# Computed density and formation energy across crystals of space group Pm-3m

For 12 crystals of space group Pm-3m, the density and formation energy were calculated in UPET at the PET-MAD-S 1.6+D3(BJ) level and are listed below. The column for mean atomic mass follows from each formula and is not an output of the calculations.

| crystal | density (g/cm³) | mean atomic mass (u) | formation energy (eV/atom) |
|---|---|---|---|
| Rb3NaH4 | 2.52 | 35.4 | -0.21 |
| Na3LiH4 | 1.39 | 10.0 | -0.30 |
| Na8SeS3 | 2.16 | 29.9 | -1.34 |
| Li4I3Cl | 3.87 | 55.5 | -1.68 |
| Rb8Se3S | 3.21 | 79.4 | -1.29 |
| Na8Se3S | 2.57 | 37.7 | -1.31 |
| BaSr3F8 | 4.52 | 46.0 | -4.29 |
| Ba3CaF8 | 4.66 | 50.3 | -4.23 |
| RbNa3H4 | 1.85 | 19.8 | -0.17 |
| Ba3CaH8 | 3.47 | 38.3 | -0.62 |
| NaLi3H4 | 1.08 | 6.0 | -0.38 |
| Ba3CaBr8 | 4.25 | 90.9 | -2.68 |

At the top of the density range sits Ba3CaF8 with 4.66 g/cm³. At the bottom is NaLi3H4 with 1.08 g/cm³. Crystals with a higher density mostly have a higher mean atomic mass as well, though not in every case. One exception: BaSr3F8 has the higher density (4.52 g/cm³ against 3.21 g/cm³ for Rb8Se3S), yet its mean atomic mass (46.0 u) is lower than that of Rb8Se3S (79.4 u). Rb8Se3S is less dense than BaSr3F8 even though its atoms are heavier. The reason is that they take up more room: 41.055 Å³ per atom against 16.916 Å³.